This table holds electron affinity, minimum direct gap and ionisation energy of 16 films with (11-20) faces, each computed with PBEsol using VASP. Geometries come from an earlier relaxation with PBE.

```
crystal            crystal structure             film  electron affinity (eV)  minimum direct gap (eV)  ionisation energy (eV)
Sc2SeC(11-20)                   R-3m            7.0 Å                   3.343                    0.928                    4.03
Li3As(11-20)                  P6/mmm            9.0 Å                   2.978                    1.277                    4.07
SiGe(11-20)                     R-3m  6.0 Å, H-capped                   3.385                    1.343                    4.73
Pb2SeS(11-20)                   R-3m            8.6 Å                   3.550                    1.282                    4.77
AlGa2SbAs2(11-20)               P3m1           10.4 Å                   4.215                    0.848                    4.90
Al2PN(11-20)                     R3m            8.7 Å                   4.336                    0.899                    5.04
KScTeS(11-20)                    R3m            4.1 Å                   2.976                    2.101                    5.08
BP(11-20)                       R-3m            6.4 Å                   4.886                    0.592                    5.26
LiAlO2(11-20)                   R-3m            4.2 Å                   2.830                    2.482                    5.31
AlGa2As3(11-20)                 P3m1            4.1 Å                   3.724                    1.725                    5.40
InN(11-20)                  wurtzite            7.2 Å                   4.909                    0.606                    5.42
CuAgCl2(11-20)                  P3m1            7.9 Å                   4.213                    1.300                    5.51
Cd5Te2Se2S(11-20)                R3m            8.9 Å                   4.318                    1.276                    5.59
ZnCdO2(11-20)                    R3m            6.9 Å                   4.919                    0.878                    5.80
CdZnS2(11-20)                    R3m            8.0 Å                   4.163                    1.904                    6.07
Li2NbBiO6(11-20)                 R-3            7.9 Å                   6.188                    0.882                    7.04
```

Where the minimum direct gap is larger, the electron affinity is smaller in most cases. Not every pair follows this. For CdZnS2(11-20) the minimum direct gap is 1.904 eV, for Li3As(11-20) it is 1.277 eV, yet the electron affinity of CdZnS2(11-20), at 4.163 eV, is larger than the 2.978 eV of Li3As(11-20). For Al2PN(11-20) and Li2NbBiO6(11-20) the minimum direct gap is close, 0.899 eV against 0.882 eV, while the electron affinity clearly differs, 4.336 eV against 6.188 eV. The minimum direct gap ranges from 0.592 eV for BP(11-20) to 2.482 eV for LiAlO2(11-20). Of the entries, 4 contain sulfur. Their minimum direct gap averages 1.641 eV, that of the others 1.147 eV.